**Worked example: elastic constant C33, density, elastic constant C44 and Poisson's ratio of crystals of space group R3m that contain oxygen**

Using GPAW at the PBE level, we computed the elastic constant C33, density, elastic constant C44 and Poisson's ratio of 6 crystals of space group R3m that contain oxygen. The table collects these results.

```
crystal    C33 (GPa)  density (g/cm³)  C44 (GPa)  Poisson's ratio
CsRbCl2O6        5.8            3.007       6.75            0.273
AlAsO3         165.2            4.263      25.07            0.313
KNbO3          190.8            4.471      23.99            0.361
TiGe2SnO6      141.1            5.098      27.69            0.347
Cu3AgSO         95.4            5.571      11.13            0.423
BaCeO2F2       142.7            5.722      47.13            0.349
```

Of the crystals in the table, BaCeO2F2 has the highest density, 5.722 g/cm³, and CsRbCl2O6 has the lowest, 3.007 g/cm³. Compare the density with the Poisson's ratio: where one is higher, the other is usually higher too. A counterexample is found in TiGe2SnO6 and KNbO3: 5.098 g/cm³ against 4.471 g/cm³ in density, so TiGe2SnO6 has the higher density, but 0.347 against 0.361 in Poisson's ratio, so its Poisson's ratio is lower.